**Computed volume per atom, density and formation energy for crystals of space group P4/mbm**

The table below lists the volume per atom, density and formation energy of 13 crystals of space group P4/mbm, as calculated with PBE in GPAW. The mean atomic mass given in the table was not a result of the calculations but followed from the chemical formula.

```
crystal	volume per atom (Å³)	density (g/cm³)	formation energy (eV/atom)	mean atomic mass (u)
Lu2AgGe2	20.721	9.7	-0.637	120.6
Ga5Mo2	16.305	7.9	-0.113	77.2
SrHfO3	14.094	7.4	-3.315	62.8
LiTaO3	11.633	6.7	-2.599	47.2
Sc2Ag2Sn	20.966	6.7	-0.372	84.9
Sc2Ni2Sn	17.146	6.3	-0.615	65.2
SrSnO3	13.690	6.2	-2.194	50.9
Ga3Ge2	20.125	5.8	0.152	70.9
Ga2TeSe	26.294	5.5	-0.340	86.5
LaB2C2	11.619	5.3	-0.488	36.9
CaY2Ge2	24.924	4.8	-0.745	72.6
YB4	10.120	4.3	-0.605	26.4
K3CrF7	16.521	2.8	-2.719	27.5
```

Crystals with a larger volume per atom tended to have a higher mean atomic mass as well. Compared with SrSnO3, K3CrF7 had a larger volume per atom, 16.521 Å³ against 13.690 Å³, and yet a lower mean atomic mass, 27.5 u against 50.9 u, contrary to the tendency. Sc2Ni2Sn and Ga5Mo2 formed another exception. Even though Sc2Ni2Sn showed a larger volume per atom than Ga5Mo2 (17.146 Å³ and 16.305 Å³), the mean atomic mass calculated for Sc2Ni2Sn, 65.2 u, was lower than the 77.2 u calculated for Ga5Mo2.